## Table of electron affinity, minimum direct gap and ionisation energy for films that contain oxygen

We calculate the electron affinity, minimum direct gap and ionisation energy of 15 films that contain oxygen with LDA, using CP2K 2026.2, and collect the results below. We relax all structures with r2SCAN before these calculations.

| crystal | crystal structure | film | electron affinity (eV) | minimum direct gap (eV) | ionisation energy (eV) |
|---|---|---|---|---|---|
| CaMoO4(001) | I4_1/a | 8.5 Å | 4.5 | 3.299 | 7.7 |
| MgZnO2(010) | Cm | 8.2 Å | 4.0 | 1.960 | 5.9 |
| ScGaCu2O4(11-20) | P-3m1 | 4.6 Å | 4.0 | 0.884 | 4.7 |
| LaCO(010) | C2/m | 4.0 Å | 1.7 | 3.646 | 5.2 |
| LaCuSO(100) | P4/nmm | 7.9 Å | 2.5 | 1.808 | 4.2 |
| V2O5(010) | Pmmn | 11.7 Å | 5.8 | 1.556 | 6.9 |
| La2SO2(11-20) | P-3m1 | 8.0 Å | 2.0 | 2.498 | 4.3 |
| AlInO3(11-20) | R3m | 9.7 Å | 4.7 | 1.320 | 6.0 |
| GaAgO2(11-20) | R-3m | 4.5 Å | 4.9 | 0.838 | 5.7 |
| ZrO2(110) | I4_1/amd | 7.1 Å | 3.1 | 3.147 | 6.2 |
| MgTiO3(0001) | R-3 | 4.6 Å | 1.8 | 3.359 | 5.2 |
| NaSbO3(11-20) | R-3 | 10.7 Å | 5.2 | 1.967 | 7.1 |
| CaTiO3(001) | Pnma | 8.0 Å | 4.3 | 2.109 | 6.4 |
| NaIO4(001) | I4_1/a | 8.5 Å | 5.9 | 2.519 | 8.4 |
| ZnO(110) | zinc blende | 11.3 Å | 5.2 | 1.059 | 6.3 |

At 5.9 eV, the electron affinity of NaIO4(001) is the largest in the set. LaCO(010) has the smallest, 1.7 eV. Crystals with a larger electron affinity mostly have a higher ionisation energy as well.

ZnO(110) and CaMoO4(001) go the other way. ZnO(110) has the larger electron affinity, 5.2 eV against 4.5 eV, and still its ionisation energy is lower, 6.3 eV against 7.7 eV. Crystals that contain lanthanum, 3 in all, average 2.1 eV in electron affinity, against 4.5 eV for the remainder.